Using LDA in GPAW 26.7.0, I worked out the effective hole mass, minimum direct gap and mean nearest-neighbour distance for 8 sheets that contain tin, and these calculated values make up the table below.

```
crystal            form  hole mass (mₑ)  minimum direct gap (eV)  mean nearest-neighbour distance (Å)
ScSnSbTe4  single layer           0.146                      0.5                                2.940
Sc2SnTe4   single layer           0.359                      0.8                                2.894
Sn2TeSe    single layer           0.072                      0.5                                2.770
SnSe       single layer           0.066                      0.5                                2.673
CdSnSe2    single layer           0.648                      1.7                                2.598
HgSnSe2    single layer           0.697                      1.4                                2.591
SnS2           4 layers           1.671                      1.6                                2.554
SnS        single layer           0.144                      1.2                                2.540
```

Crystals whose effective hole mass is larger mostly turn out to have a larger minimum direct gap as well. ScSnSbTe4 and SnS are a case where the tendency fails, since ScSnSbTe4 has the larger effective hole mass (0.146 mₑ compared with 0.144 mₑ) but a minimum direct gap that is smaller (0.5 eV compared with 1.2 eV). Averaged over the 3 crystals that contain tellurium, the minimum direct gap is 0.6 eV, compared with 1.3 eV for the rest.